Density of states near the Fermi level, outward shift of the neighbours and maximum shift of a host atom in a set of point defects in crystals that contain oxygen

The table below lists the density of states near the Fermi level, outward shift of the neighbours and maximum shift of a host atom of 9 point defects in crystals that contain oxygen, all of which were calculated with PBEsol in the unnamed plane-wave code.

| crystal | crystal structure | defect | DOS within 0.4 eV of the Fermi level (states/eV per atom) | mean outward shift of neighbours (Å) | max. shift of a host atom (Å) |
|---|---|---|---|---|---|
| TiIrO4 | Cmmm | O vacancy (next to 1 Ir and 2 Ti), cell of 23 atoms | 0.43 | -0.04 | 0.513 |
| LaInO | P4/nmm | In-on-La antisite, cell of 24 atoms | 0.39 | -0.03 | 0.478 |
| TiTaNbO6 | C2/m | Ta vacancy (site 2 of 2), cell of 35 atoms | 0.20 | 0.20 | 0.321 |
| Ba2NaTa3O9 | P-3m1 | Ba vacancy, cell of 29 atoms | 0.16 | 0.02 | 0.241 |
| LaCe2O3 | P-3m1 | Ce vacancy, cell of 23 atoms | 1.35 | 0.10 | 0.126 |
| Ba2TaSnO6 | P4/mmm | Ba vacancy (site 2 of 3), cell of 39 atoms | 0.11 | 0.03 | 0.092 |
| Al2NiO4 | spinel | Ni vacancy, cell of 27 atoms | 0.28 | 0.06 | 0.076 |
| LiMg6MnO8 | P4/mmm | O vacancy (next to 4 Mg and 2 Mn), cell of 31 atoms | 0.04 | 0.02 | 0.061 |
| Hf6O | P-31c | O vacancy, cell of 41 atoms | 0.66 | -0.01 | 0.014 |

The maximum shift of a host atom does not follow the outward shift of the neighbours in any obvious pattern across this set of crystals. Of all the crystals in the table, the Ta vacancy in TiTaNbO6 has the largest outward shift of the neighbours at 0.20 Å, while the O vacancy in TiIrO4 has the smallest outward shift of the neighbours at -0.04 Å.